### Calculated mean nearest-neighbour distance, bulk modulus and Debye temperature for crystals of space group R-3m that contain platinum

Below are the mean nearest-neighbour distance, bulk modulus and Debye temperature of 8 crystals of space group R-3m that contain platinum. The calculations used EAM as implemented in LAMMPS 22 Jul 2025.

```
crystal   mean nearest-neighbour distance (Å)  bulk modulus (GPa)  elastic Debye temperature (K)
Fe6CoPt                                  2.45                 213                         420.78
Al2Co5Pt                                 2.48                 186                         351.12
Cu6Pt                                    2.55                 138                         281.30
Cu4Pt                                    2.55                 138                         266.29
Ni6Pt                                    2.49                 179                         372.70
Al2Ni5Pt                                 2.49                 142                         296.89
NiAgPt2                                  2.59                 189                         252.29
Ag5Pt3                                   2.78                 172                         250.02
```

Of all entries, Ag5Pt3 has the largest mean nearest-neighbour distance (2.78 Å) and Fe6CoPt the smallest mean nearest-neighbour distance (2.45 Å). There is a tendency for the mean nearest-neighbour distance to be smaller when the Debye temperature is higher. The tendency does not hold for Ni6Pt and Al2Co5Pt. Although Ni6Pt has a higher Debye temperature (372.70 K against 351.12 K), its mean nearest-neighbour distance of 2.49 Å is larger than the 2.48 Å of Al2Co5Pt.